Table of density, band gap and volume per atom for crystals that contain zinc

The table below lists density, band gap and volume per atom for 11 crystals that contain zinc. These are calculated values, obtained with r2SCAN using VASP. The mean atomic mass in the table is not a calculated result. It follows directly from the formula.

```json
[
  {"crystal": "ZnIn2SnSb4", "structure": "Amm2", "density (g/cm³)": 5.602, "mean atomic mass (u)": 113, "band gap (eV)": 0.000, "volume per atom (Å³)": 33.37},
  {"crystal": "ZnSiSbAs", "structure": "Pc", "density (g/cm³)": 4.944, "mean atomic mass (u)": 73, "band gap (eV)": 0.913, "volume per atom (Å³)": 24.36},
  {"crystal": "Mg2ZnSi2GeP6", "structure": "Cm", "density (g/cm³)": 2.839, "mean atomic mass (u)": 36, "band gap (eV)": 0.000, "volume per atom (Å³)": 20.89},
  {"crystal": "Cu2ZnSnS4", "structure": "Pmn2_1", "density (g/cm³)": 4.602, "mean atomic mass (u)": 55, "band gap (eV)": 0.424, "volume per atom (Å³)": 19.82},
  {"crystal": "LiZn", "structure": "Cmmm", "density (g/cm³)": 4.200, "mean atomic mass (u)": 36, "band gap (eV)": 0.000, "volume per atom (Å³)": 14.30},
  {"crystal": "ZnCd5O6", "structure": "P-3m1", "density (g/cm³)": 7.953, "mean atomic mass (u)": 60, "band gap (eV)": 0.156, "volume per atom (Å³)": 12.59},
  {"crystal": "MgZn6CdO8", "structure": "Pm", "density (g/cm³)": 5.505, "mean atomic mass (u)": 41, "band gap (eV)": 1.156, "volume per atom (Å³)": 12.39},
  {"crystal": "MgZnCd2O4", "structure": "Pmmm", "density (g/cm³)": 6.738, "mean atomic mass (u)": 47, "band gap (eV)": 0.531, "volume per atom (Å³)": 11.66},
  {"crystal": "ZnSiN2", "structure": "R3m", "density (g/cm³)": 4.811, "mean atomic mass (u)": 30, "band gap (eV)": 1.139, "volume per atom (Å³)": 10.48},
  {"crystal": "ZnSiO3", "structure": "Cm", "density (g/cm³)": 4.591, "mean atomic mass (u)": 28, "band gap (eV)": 1.352, "volume per atom (Å³)": 10.23},
  {"crystal": "ZnH2", "structure": "rutile", "density (g/cm³)": 4.402, "mean atomic mass (u)": 22, "band gap (eV)": 1.468, "volume per atom (Å³)": 8.47}
]
```

On the whole, the density rises along with the mean atomic mass: where the mean atomic mass is higher, the density is usually higher too. The trend does not hold everywhere. ZnSiSbAs has a higher mean atomic mass than MgZnCd2O4 (73 u vs. 47 u), and still its density (4.944 g/cm³) is lower than that of MgZnCd2O4 (6.738 g/cm³). Comparing the two, ZnSiSbAs has the heavier atoms but the lower density. That is because its volume per atom of 24.36 Å³ is larger than the 11.66 Å³ of MgZnCd2O4, and density is the mean atomic mass divided by this volume. Another exception shows up when Mg2ZnSi2GeP6 is compared with ZnSiO3. The mean atomic mass of Mg2ZnSi2GeP6 is higher, 36 u against 28 u, yet its density is lower: 2.839 g/cm³ for Mg2ZnSi2GeP6 and 4.591 g/cm³ for ZnSiO3. The volume per atom explains why Mg2ZnSi2GeP6 is less dense than ZnSiO3 despite its heavier atoms. In Mg2ZnSi2GeP6 it is 20.89 Å³, in ZnSiO3 it is 10.23 Å³, and density is mean atomic mass divided by that volume.